For 13 crystals of space group P4mm that contain tungsten I computed the formation energy, density and volume per atom with PBEsol in VASP, and the results are collected in the table below.

```
crystal	formation energy (eV/atom)	density (g/cm³)	volume per atom (Å³)
TiCuIrW	-0.0935	14.3	14.15
TiCuRuW	0.0392	11.8	13.97
Ti2TaWN2	-0.6629	11.2	12.03
W3MoSi5Ge3	-0.3208	10.0	13.93
YbHfWO6	-3.0310	8.7	13.32
TiWSi2Ge2	-0.3311	8.3	14.39
VWSi3Ge	-0.3833	8.1	13.36
YbWSnO6	-2.3734	7.9	13.29
BaSrWMoO6	-2.5145	7.8	12.77
YbZrWO6	-2.9838	7.5	13.47
YbTiWO6	-2.8935	7.4	12.47
IrWMoO9	-1.5510	6.3	13.53
Ti3Al11W2	-0.2891	5.5	15.19
```

On the whole, a larger volume per atom goes along with a higher formation energy in this set. The trend breaks for YbZrWO6 relative to Ti2TaWN2, where a larger volume per atom (13.47 Å³ rather than 12.03 Å³) comes with a formation energy that is lower, namely -2.9838 eV/atom rather than -0.6629 eV/atom. The formation energy spans from -3.0310 eV/atom for YbHfWO6 up to 0.0392 eV/atom for TiCuRuW. Averaged over the 6 entries that contain oxygen, the formation energy is -2.5579 eV/atom, while the remaining crystals average -0.2916 eV/atom. Going down the group in the series YbTiWO6 -2.8935 eV/atom, YbZrWO6 -2.9838 eV/atom, YbHfWO6 -3.0310 eV/atom, the formation energy falls at every step.